Crystals of space group P-4m2 that contain silicon and their volume per atom and band gap

Listed here are 16 crystals of space group P-4m2 that contain silicon with their volume per atom and band gap. The values come from calculations with PBEsol, run in Quantum ESPRESSO. The column of mean atomic masses is taken from the formulas and not from the calculations.

\begin{tabular}{lrrr}
\hline
crystal & mean atomic mass (u) & volume per atom (Å³) & band gap (eV) \\
\hline
Sc2ZnCuSi4 & 41.4 & 15.2 & 0.00 \\
Si7C & 26.1 & 17.2 & 0.00 \\
Zr2ZnCuSi4 & 53.0 & 15.3 & 0.00 \\
Ti2ZnCuSi4 & 42.1 & 13.6 & 0.00 \\
Li4Zr2SiGeO10 & 26.2 & 11.2 & 4.59 \\
Hf2Ni2SiGe & 95.8 & 16.0 & 0.65 \\
ZrSiO4 & 30.6 & 10.0 & 2.09 \\
Li4Hf2SiGeO10 & 35.9 & 11.0 & 4.75 \\
ZrSiSe4 & 72.5 & 22.2 & 0.00 \\
Li4Ti2SiGeO10 & 21.3 & 10.3 & 3.50 \\
La2FeCoSi2 & 74.8 & 19.1 & 0.00 \\
SiC3 & 16.0 & 7.9 & 1.15 \\
HfSiO4 & 45.1 & 9.9 & 2.31 \\
V2Co2SiGe & 53.4 & 13.2 & 0.57 \\
SiGe3 & 61.5 & 22.0 & 0.22 \\
Si7Sn & 39.4 & 21.6 & 0.17 \\
\hline
\end{tabular}

A larger band gap goes, on the whole, with a smaller volume per atom. Compared with Sc2ZnCuSi4, SiGe3 has a larger band gap, 0.22 eV against 0.00 eV. Even so, its volume per atom of 22.0 Å³ is larger than that of Sc2ZnCuSi4, 15.2 Å³. Another exception is formed by Li4Zr2SiGeO10 and SiC3, since Li4Zr2SiGeO10 combines the larger band gap (4.59 eV, versus 1.15 eV for SiC3) with a volume per atom that is larger (11.2 Å³, versus 7.9 Å³). The 3 crystals that contain lithium have a mean band gap of 4.28 eV. The others average 0.55 eV.